# Table of work function and mean nearest-neighbour distance for films that contain scandium

Below are the calculated work function and mean nearest-neighbour distance of 6 films that contain scandium. All values come from PW91 calculations in SIESTA.

| crystal | crystal structure | film | work function (eV) | mean nearest-neighbour distance (Å) |
|---|---|---|---|---|
| ScAg2(001) | – | 14 Å, Ag at the surface | 4.2 | 2.9365 |
| Sc3Zn2Ag4(001) | – | 14 Å, Zn at the surface | 3.9 | 2.9161 |
| Sc3Cu2Ag4(001) | – | 14 Å, Cu at the surface | 4.4 | 2.8227 |
| ScAg(110) | CsCl type | 12.2 Å | 3.1 | 2.9089 |
| Sc3Ag4Au2(001) | – | 14 Å, Au at the surface | 4.6 | 2.8739 |
| Lu2Mg3Sc(11-20) | – | 10 Å, Sc at the surface | 2.6 | 3.1795 |

Among these crystals, the work function is largest for Sc3Ag4Au2(001), at 4.6 eV, and smallest for Lu2Mg3Sc(11-20), at 2.6 eV. As a tendency, the mean nearest-neighbour distance is smaller for the crystals with a larger work function. ScAg2(001) and ScAg(110) run against this tendency. The work function is 4.2 eV for ScAg2(001) and 3.1 eV for ScAg(110), but the mean nearest-neighbour distance of ScAg2(001), 2.9365 Å, is larger than that of ScAg(110), 2.9089 Å.